# Table of electron affinity, ionisation energy and minimum direct gap for films that contain oxygen

This table covers 8 films that contain oxygen. For each of them it gives the electron affinity, ionisation energy and minimum direct gap. The values come from LDA calculations run in SIESTA 5.4.2. Structures were not relaxed in this step. They had been relaxed beforehand with PBEsol.

| crystal | crystal structure | film | electron affinity (eV) | ionisation energy (eV) | minimum direct gap (eV) |
|---|---|---|---|---|---|
| SnO2(001) | Pbcn | 10.5 Å | 7.01 | 7.477 | 0.47 |
| Cd2SnO4(010) | Pbam | 5.0 Å | 5.08 | 5.960 | 0.88 |
| LiNbO3(11-20) | R3c | 7.7 Å | 4.76 | 7.350 | 2.59 |
| HfTiO4(110) | I4_1/amd | 9.5 Å | 4.55 | 7.646 | 3.10 |
| MgGeO3(001) | C2/m | 6.2 Å | 4.42 | 7.230 | 2.81 |
| ScInO3(100) | C2/m | 17.2 Å | 4.32 | 6.328 | 2.11 |
| ZrHfO4(010) | Pc | 15.1 Å | 3.82 | 7.210 | 3.44 |
| MgZnO2(001) | I4_1/amd | 8.5 Å | 3.27 | 4.873 | 2.89 |

The table shows a tendency. A larger minimum direct gap usually comes with a smaller electron affinity. HfTiO4(110) and ScInO3(100) go against this tendency. HfTiO4(110) has the larger minimum direct gap, 3.10 eV against 2.11 eV. Yet its electron affinity is larger, 4.55 eV against 4.32 eV. Sorted by electron affinity, the table starts with MgZnO2(001) at 3.27 eV. It ends with SnO2(001) at 7.01 eV.